# Results for crystals of three elements: Debye temperature, maximum zone-centre phonon frequency without LO shift, Poisson's ratio and elastic constant C44

For 7 crystals of three elements, the Debye temperature, maximum zone-centre phonon frequency without LO shift, Poisson's ratio and elastic constant C44 were calculated in UPET at the PET-OMat-S level and are listed in the table.

```
crystal  structure  elastic Debye temperature (K)  max. phonon at Γ, no LO shift (cm⁻¹)  Poisson's ratio  C44 (GPa)
YSc4N5        R-3m                            787                                617.38             0.20        137
Al3NiRu       I4mm                            540                                418.31             0.26        105
AlCuPt2       P3m1                            279                                361.22             0.35         39
Ti2AlCu       P4mm                            442                                285.97             0.29         94
Zn3Te2S       P3m1                            242                                283.54             0.29         21
AlGaBi2      I-42d                            186                                269.28             0.25         27
Ni2AgRh       P3m1                            338                                263.24             0.34         43
```

Sorting by maximum zone-centre phonon frequency without LO shift roughly sorts by Debye temperature too: a higher maximum zone-centre phonon frequency without LO shift mostly goes with a higher Debye temperature. An exception appears with Zn3Te2S, whose maximum zone-centre phonon frequency without LO shift of 283.54 cm⁻¹ exceeds that of Ni2AgRh (263.24 cm⁻¹). Its Debye temperature, 242 K, is nevertheless lower than that of Ni2AgRh, 338 K. The highest maximum zone-centre phonon frequency without LO shift in the table belongs to YSc4N5 (617.38 cm⁻¹), the lowest to Ni2AgRh (263.24 cm⁻¹).